For 16 crystals of space group Pm we computed the maximum zone-centre phonon frequency without LO shift, longitudinal speed of sound and transverse speed of sound with PET-MAD-S 1.6 in UPET, and the results are collected in the table.

```
crystal      max. phonon at Γ, no LO shift (cm⁻¹)  longitudinal speed of sound (km/s)  transverse speed of sound (km/s)
Ga6Sb3AsP2                                 335.08                               4.579                               2.7
Si7SnC8                                    922.88                              10.357                               6.4
B5Sb3As8                                   797.29                               3.249                               1.9
Ga3InSb4                                   214.46                               3.868                               2.2
In2AsP                                     313.26                               4.313                               2.3
GaIn2Sb2As                                 218.59                               3.793                               2.1
LaZr3Si4                                   357.39                               5.992                               3.5
Ga5In3C6                                   725.15                               5.412                               3.0
Y2GaBP4                                    696.36                               6.257                               3.6
Zr3TaSi2Ge2                                350.84                               5.591                               3.2
Al2In2BiAs3                                349.18                               4.123                               2.3
Ga3SbN4                                    760.47                               5.538                               2.9
Cd8Te3Se3S2                                263.06                               3.417                               1.6
Zn8Te3Se3S2                                296.32                               4.255                               2.3
Ga2Tl2SeS3                                 338.53                               2.894                               1.7
Ti2V2Si3Ge                                 479.94                               7.166                               4.1
```

- Crystals with a higher longitudinal speed of sound tend to have a higher transverse speed of sound as well, though this is not a strict rule.
- The tendency does not hold for Ga3SbN4 and Ga5In3C6. The longitudinal speed of sound of Ga3SbN4 is higher, 5.538 km/s compared with 5.412 km/s, but its transverse speed of sound, 2.9 km/s, is lower than that of Ga5In3C6, 3.0 km/s.
- If we split the table into the 4 crystals that contain silicon and the rest, the mean longitudinal speed of sound comes out at 7.277 km/s and 4.308 km/s respectively.
- Sorted from the highest longitudinal speed of sound to the lowest longitudinal speed of sound, the list starts with Si7SnC8 at 10.357 km/s and ends with Ga2Tl2SeS3 at 2.894 km/s.